# Calculated net spin moments per atom for crystals that contain chromium

We calculated the net spin moments per atom of 11 crystals that contain chromium with LDA, using VASP 6.6.1. The table collects the results. Before these calculations, the structures had been relaxed with PBE. The mean atomic mass is read off the formula. It is not an output of the calculations.

```json
[
  {"crystal": "MnCrTe2", "structure": "Imm2", "mean atomic mass (u)": 90.53, "net moment per atom (μB)": 1.9},
  {"crystal": "MnCrS2", "structure": "Imm2", "mean atomic mass (u)": 42.76, "net moment per atom (μB)": 1.7},
  {"crystal": "CrFeTe2", "structure": "Imm2", "mean atomic mass (u)": 90.76, "net moment per atom (μB)": 1.4},
  {"crystal": "CrAgSe2", "structure": "R-3m", "mean atomic mass (u)": 79.45, "net moment per atom (μB)": 0.8},
  {"crystal": "NaCrSe2", "structure": "R-3m", "mean atomic mass (u)": 58.23, "net moment per atom (μB)": 0.7},
  {"crystal": "TiCrN2", "structure": "P4/mmm", "mean atomic mass (u)": 31.97, "net moment per atom (μB)": 0.6},
  {"crystal": "TiCrSe3", "structure": "R3c", "mean atomic mass (u)": 67.36, "net moment per atom (μB)": 0.4},
  {"crystal": "TiCrS3", "structure": "R3c", "mean atomic mass (u)": 39.21, "net moment per atom (μB)": 0.4},
  {"crystal": "TiCrO3", "structure": "R3c", "mean atomic mass (u)": 29.57, "net moment per atom (μB)": 0.4},
  {"crystal": "CsCrP2Te7", "structure": "C2", "mean atomic mass (u)": 103.64, "net moment per atom (μB)": 0.3},
  {"crystal": "TiCrPb2O6", "structure": "P4/mmm", "mean atomic mass (u)": 61.03, "net moment per atom (μB)": 0.2}
]
```

The net spin moment per atom ranges from 0.2 μB for TiCrPb2O6 up to 1.9 μB for MnCrTe2. No clear link between the mean atomic mass and the net spin moment per atom shows up in these rows. Mean net spin moment per atom: 0.4 μB for the 5 crystals that contain titanium, 1.1 μB for all others.